## Crystals of space group P4/mmm compared by density and volume per atom

This table covers 14 crystals of space group P4/mmm. For each, it gives the density and volume per atom, calculated with PET-OMat-S+D3(BJ) in UPET.

| crystal | density (g/cm³) | volume per atom (Å³) |
|---|---|---|
| CsRbPb2I6 | 4.662 | 49.7 |
| CsRbSn2I6 | 4.265 | 47.4 |
| CsPbBr2Cl | 4.461 | 39.9 |
| K4NiPtH4 | 3.599 | 19.1 |
| LuBi2IO4 | 9.128 | 17.8 |
| BaSrZr2O6 | 5.721 | 14.6 |
| BaHf2PbO6 | 9.228 | 14.4 |
| Ba4Sn5PbO15 | 7.385 | 14.3 |
| Sr2ScTaO6 | 6.162 | 13.4 |
| K2MgNiF6 | 3.499 | 13.1 |
| YScN2 | 5.209 | 12.9 |
| ScInN2 | 6.486 | 12.0 |
| SrZrAl2O6 | 5.417 | 10.1 |
| CaZrAl2O6 | 4.769 | 9.8 |

The volume per atom is largest for CsRbPb2I6, at 49.7 Å³, and smallest for CaZrAl2O6, at 9.8 Å³. Volume per atom and density vary without a clear pattern across the table. For a crystal, density equals mean atomic mass over volume per atom. A factor of 1.6605 converts u/Å³ to g/cm³. On average, the volume per atom is 45.7 Å³ for the 3 crystals that contain caesium. For the rest, it is 13.8 Å³. Compare BaSrZr2O6 and BaHf2PbO6. Their volumes per atom, 14.6 Å³ and 14.4 Å³, are almost equal. Their densities, 5.721 g/cm³ and 9.228 g/cm³, are clearly different.